# Computed volume per atom, minimum direct gap and effective electron mass across crystals that contain oxygen

We report here the volume per atom, minimum direct gap and effective electron mass of 16 crystals that contain oxygen. Each value comes from an r2SCAN+rVV10 calculation run in the unnamed plane-wave code.

\begin{tabular}{lrrr}
\hline
crystal & volume per atom (Å³) & minimum direct gap (eV) & electron mass (mₑ) \\
\hline
CaZnO2 (P-4m2) & 12.67 & 2.4 & 0.287 \\
ZnSeO4 (I4\_1/a) & 11.40 & 3.2 & 0.340 \\
SnO (Pmn2\_1) & 19.03 & 2.4 & 0.347 \\
ZnSnO2 (P4/nmm) & 14.44 & 1.6 & 0.348 \\
HfZnO3 (R-3) & 11.42 & 4.9 & 0.403 \\
Li2Nb2PbO7 (I4/mmm) & 11.67 & 2.6 & 0.473 \\
SrHfSnPbO6 (Pmmm) & 13.63 & 4.0 & 0.520 \\
PbO (P6\_3mc) & 20.92 & 2.2 & 0.534 \\
TaNbH2O6 (R-3) & 8.87 & 3.1 & 0.565 \\
Sr3CaNb2O9 (P-3m1) & 13.99 & 3.5 & 0.727 \\
Pb3SO6 (Cmcm) & 17.50 & 3.1 & 0.784 \\
BaNiO2 (Cmcm) & 15.43 & 0.8 & 1.366 \\
H5C5N3O (P-1) & 9.17 & 2.6 & 2.110 \\
TeH5C9ClO (P-1) & 11.88 & 1.0 & 2.825 \\
TiSiO4 (P6\_3mc) & 20.39 & 4.6 & 2.915 \\
Sc2TaVO8 (I-4) & 10.59 & 2.9 & 3.417 \\
\hline
\end{tabular}

For these crystals, knowing the volume per atom says little about the minimum direct gap.